The elastic constant C33 and transverse speed of sound below are computed values. We got them with PBEsol in the unnamed code, for 8 crystals of space group P4mm.

\begin{tabular}{lrr}
\hline
crystal & C33 (GPa) & transverse speed of sound (km/s) \\
\hline
Zr2Nb2CN & 301 & 3.39 \\
Hf2TaWN2 & 151 & 2.09 \\
Ti2TaWN2 & 283 & 3.16 \\
Al3CoNiRu & 336 & 4.04 \\
Zr2TaWN2 & 217 & 2.47 \\
CaTi2PbO6 & 68 & 2.86 \\
VIrRuGe & 332 & 2.60 \\
TiTaNb2N4 & 555 & 3.90 \\
\hline
\end{tabular}

Which crystal has the highest elastic constant C33? That's TiTaNb2N4, at 555 GPa. The lowest belongs to CaTi2PbO6, at 68 GPa. Put the transverse speed of sound next to the elastic constant C33. Mostly, when one goes up, so does the other. But look at Ti2TaWN2 and VIrRuGe. Ti2TaWN2 has the higher transverse speed of sound, 3.16 km/s against 2.60 km/s. Yet its elastic constant C33 is lower: 283 GPa against 332 GPa. Another exception is CaTi2PbO6 and Zr2TaWN2. Of the two, CaTi2PbO6 has the higher transverse speed of sound, 2.86 km/s to 2.47 km/s. Yet the elastic constant C33 of CaTi2PbO6 is lower, 68 GPa to 217 GPa. In the series Ti2TaWN2 283 GPa, Zr2TaWN2 217 GPa, Hf2TaWN2 151 GPa, only one element changes, going down the group. And the elastic constant C33 drops every step of the way.